Calculations with revPBE in GPAW gave the densities of states near the Fermi level shown here. The set covers 9 crystals of space group P4mm. Relaxation of the structures preceded these runs and used PBE. Mean atomic mass is a property of the formula, not an output of the calculations.

| crystal | mean atomic mass (u) | DOS within 0.2 eV of the Fermi level (states/eV per atom) |
|---|---|---|
| Cu2GeSbP | 70.5 | 0.3 |
| Cu2GeBiP | 87.9 | 0.3 |
| Cu2GeAsP | 61.1 | 0.3 |
| AlGaCoRu | 64.2 | 0.6 |
| AlInCoRu | 75.5 | 0.7 |
| FeCo2Ni | 58.1 | 0.8 |
| FeCo2Pd | 70.0 | 0.8 |
| AlCdCoRu | 74.8 | 1.0 |
| MnCo2Pt | 92.0 | 1.1 |

The mean atomic mass hardly separates Cu2GeSbP (70.5 u) from FeCo2Pd (70.0 u). The density of states near the Fermi level does, at 0.3 states/eV per atom and 0.8 states/eV per atom. In this set, the density of states near the Fermi level does not follow the mean atomic mass. Split the table by whether the crystals contain germanium. The 3 that do have a mean density of states near the Fermi level of 0.3 states/eV per atom. The others have 0.8 states/eV per atom.